The change in volume per atom and distance to the site's neighbours tabulated here were calculated for 8 point defects in crystals that contain sulfur. The calculations used revTPSS and were run in VASP 6.6.1.

```
crystal  crystal structure                      defect  change in volume (%)  mean distance to neighbours (Å)
Zn5SeS4                R3m  In-doped, cell of 40 atoms                 2.149                           2.6267
In2SeS2                 Cc                      25% Br                 7.405                           2.9932
NiS              NiAs type                    16.7% Au                 7.731                           2.5857
PdSeS               P2_1/c                    12.5% Ir                -9.418                           2.4068
RhSbS                P2_13                    12.5% Cl                 1.236                           2.5676
CuS               P6_3/mmc                    16.7% Br                 9.072                           2.7277
Zn2SeS                 R3m  Bi-doped, cell of 28 atoms                 3.960                           2.8317
ZnHgTeS               P3m1  Ag-doped, cell of 32 atoms                -1.127                           2.5195
```

The distance to the site's neighbours ranges from 2.4068 Å for PdSeS with 12.5% Ir up to 2.9932 Å for In2SeS2 with 25% Br. There is a general tendency for the distance to the site's neighbours to be larger where the change in volume per atom is larger, although the pattern is not strict. One departure from the trend involves NiS with 16.7% Au and Bi-doped Zn2SeS. The change in volume per atom is 7.731 % for NiS with 16.7% Au and 3.960 % for Bi-doped Zn2SeS, whereas the distance to the site's neighbours is 2.5857 Å and 2.8317 Å respectively, so the distance to the site's neighbours of NiS with 16.7% Au is smaller despite its larger change in volume per atom.